### Crystals that contain lanthanum and their volume per atom, phonon-limited resistivity at 300 K and band gap

This table collects volume per atom, phonon-limited resistivity at 300 K and band gap for 6 crystals that contain lanthanum, each calculated with PBEsol in ABINIT 10.8.3.

```
crystal    structure  volume per atom (Å³)  resistivity from phonons at 300 K (μΩ cm)  band gap (eV)
LaMg       CsCl type                  29.8                                       39.7           0.00
LaIn3     Cu3Au type                  26.0                                       15.5           0.00
LaMg3          Fm-3m                  25.6                                       20.6           0.00
LaS        rock salt                  24.4                                       13.3           0.00
LaAl2    cubic Laves                  21.8                                       50.6           0.00
LaH2        fluorite                  14.6                                       16.3           0.00
```

Phonon-limited resistivity at 300 K does not follow volume per atom in any clear way here. The largest volume per atom in the table belongs to LaMg, at 29.8 Å³, and the smallest to LaH2, at 14.6 Å³. As is usual for PBEsol, the calculated band gaps are likely smaller than measured ones.